Calculations with TASK in GPAW 26.7.0 gave the band gap, effective hole mass and effective electron mass shown here. The table contains 12 crystals that contain selenium. A prior relaxation with r2SCAN provided the structures for these calculations.

```
crystal              band gap (eV)  hole mass (mₑ)  electron mass (mₑ)
CaMgSe2 (C2/m)               4.264            0.53               0.614
Li2Ga2SeS3 (C2)              4.366            0.70               0.573
Sr3Te2Se (P-6m2)             3.377            0.64               0.514
Li2Ga2Se3S (C2)              3.845            0.62               0.479
Mg4SeO3 (Pm-3m)              5.830            0.76               0.336
Mg2ZnCd2Se2S3 (Cm)           3.217            0.79               0.263
BeCdSeS (Pmm2)               2.970            0.47               0.258
MgZn3SeS3 (Pm)               3.711            0.51               0.254
Mg3Zn2Cd5Se4S6 (P1)          2.923            0.74               0.246
Zn4SeS3 (Pmm2)               3.415            0.44               0.223
Cd4Te2SeS (Pm)               1.369            0.31               0.163
AlAuSe2 (I-42d)              1.306            0.48               0.147
```

CaMgSe2 has the largest effective electron mass, with 0.614 mₑ. AlAuSe2 has the smallest, with 0.147 mₑ. As a rule, a larger effective electron mass comes with a larger band gap. The trend is clear but not strict. BeCdSeS and Zn4SeS3 go against this tendency. BeCdSeS has the larger effective electron mass of the two (0.258 mₑ against 0.223 mₑ). Yet its band gap is smaller (2.970 eV against 3.415 eV).